Calculated values of the band gaps follow for 8 crystals that contain silicon. The method is PBE, and the program is VASP. Before these calculations, the structures were relaxed with PBEsol. The column of mean atomic mass is derived from the formula and is not a result of the calculations.

\begin{tabular}{lrr}
\hline
crystal & mean atomic mass (u) & band gap (eV) \\
\hline
CoCuSi2 (Pmc2\_1) & 44.66 & 0.000 \\
W2MoSi6 (C2/m) & 70.24 & 0.000 \\
Y4Al4SiGe3 (Amm2) & 59.13 & 0.000 \\
TiTaCo2Si2 (Pmn2\_1) & 67.14 & 0.000 \\
VCoNiSi3 (R3m) & 42.14 & 0.395 \\
Si3GeC2 (C2) & 30.15 & 0.418 \\
SiGeSn2O8 (Cmm2) & 38.84 & 1.534 \\
Si2CN4 (Aea2) & 17.74 & 4.374 \\
\hline
\end{tabular}

The band gap tends to fall as the mean atomic mass rises. An exception: SiGeSn2O8, with a higher mean atomic mass than Si3GeC2 (38.84 u against 30.15 u), has a band gap of 1.534 eV, which is larger than the 0.418 eV of Si3GeC2.